Calculated with PW91 in VASP: volume per atom, density and minimum direct gap for 10 crystals that contain oxygen. Mean atomic mass is not a calculated result. It follows from the formula.

| crystal | structure | volume per atom (Å³) | mean atomic mass (u) | density (g/cm³) | minimum direct gap (eV) |
|---|---|---|---|---|---|
| W2MoO9 | Cmmm | 15.4 | 50.6 | 5.473 | 1.00 |
| PbO2 | rutile | 16.2 | 79.7 | 8.169 | 1.10 |
| Si3SnO8 | P2/m | 9.1 | 27.6 | 5.041 | 2.76 |
| BaZrO3 | cubic perovskite | 15.2 | 55.3 | 6.051 | 3.37 |
| ZnO | zinc blende | 12.3 | 40.7 | 5.474 | 0.65 |
| Nb2O5 | C2/m | 14.7 | 38.0 | 4.293 | 2.68 |
| Si2SnO6 | C2 | 14.9 | 30.1 | 3.357 | 3.43 |
| LuTaO4 | P-4m2 | 11.3 | 70.0 | 10.317 | 2.81 |
| K2NbSbO6 | P4/mmm | 13.0 | 38.9 | 4.970 | 1.09 |
| PbTiO3 | Amm2 | 13.0 | 60.6 | 7.752 | 2.58 |

Si2SnO6 has the largest minimum direct gap at 3.43 eV. ZnO has the smallest minimum direct gap at 0.65 eV. Between mean atomic mass and minimum direct gap the table shows no evident link.